**Table of films that contain selenium with electron affinity and minimum direct gap**

This table holds electron affinity and minimum direct gap of 7 films that contain selenium. None of it is measured. I calculated everything with PBE in Quantum ESPRESSO.

\begin{tabular}{lrrrr}
\hline
crystal & crystal structure & film & electron affinity (eV) & minimum direct gap (eV) \\
\hline
Ca2TeSe(11-20) & R-3m & 8.7 Å & 2.6 & 1.95 \\
CdPbSeS(11-20) & R3m & 4.1 Å & 3.2 & 2.28 \\
Pb3TeSe2(010) & C2/m & 13.4 Å & 4.0 & 0.76 \\
Pb6SeS5(110) & P2/m & 11.1 Å & 4.0 & 0.87 \\
CsRbAu2Se2(010) & Amm2 & 14.3 Å & 2.5 & 1.61 \\
TiSnSe4(110) & Imma & 5.3 Å & 5.2 & 0.62 \\
Te5Se(100) & P2 & 11.6 Å & 4.7 & 0.53 \\
\hline
\end{tabular}

Crystals with a larger minimum direct gap mostly have a smaller electron affinity. CdPbSeS(11-20) and CsRbAu2Se2(010) go against this. CdPbSeS(11-20) has the larger minimum direct gap (2.28 eV against 1.61 eV), yet its electron affinity is larger: 3.2 eV against 2.5 eV.